**Data on crystals of space group Cmmm: density of states near the Fermi level and density of states at the Fermi level**

The density of states near the Fermi level and density of states at the Fermi level of the 11 crystals of space group Cmmm in the following table are calculated values, obtained with PBEsol as implemented in VASP 6.6.1. Unlike the other columns, the mean atomic mass is derived from the formula rather than calculated.

| crystal | mean atomic mass (u) | DOS within 0.2 eV of the Fermi level (states/eV per atom) | DOS at the Fermi level (states/eV per atom) |
|---|---|---|---|
| HfTa | 179.7 | 1.6 | 1.656 |
| NbRuO4 | 43.0 | 0.7 | 0.690 |
| TiNbO4 | 34.1 | 0.6 | 0.635 |
| NbMo | 94.4 | 0.6 | 0.583 |
| NbVO4 | 34.6 | 0.6 | 0.543 |
| WMo | 139.9 | 0.5 | 0.521 |
| TiNbS4 | 44.8 | 0.5 | 0.499 |
| ZrHfN | 94.6 | 0.5 | 0.472 |
| MnCuF4 | 32.4 | 0.4 | 0.464 |
| MnCrF4 | 30.5 | 0.4 | 0.369 |
| MnCoF4 | 31.6 | 0.5 | 0.342 |

The density of states at the Fermi level ranges from 0.342 states/eV per atom for MnCoF4 up to 1.656 states/eV per atom for HfTa. In general, a higher density of states near the Fermi level goes along with a higher density of states at the Fermi level in this set. This is not without exceptions. MnCoF4, whose density of states near the Fermi level of 0.5 states/eV per atom is higher than that of MnCuF4 (0.4 states/eV per atom), has a density of states at the Fermi level of 0.342 states/eV per atom, which is lower than the 0.464 states/eV per atom of MnCuF4.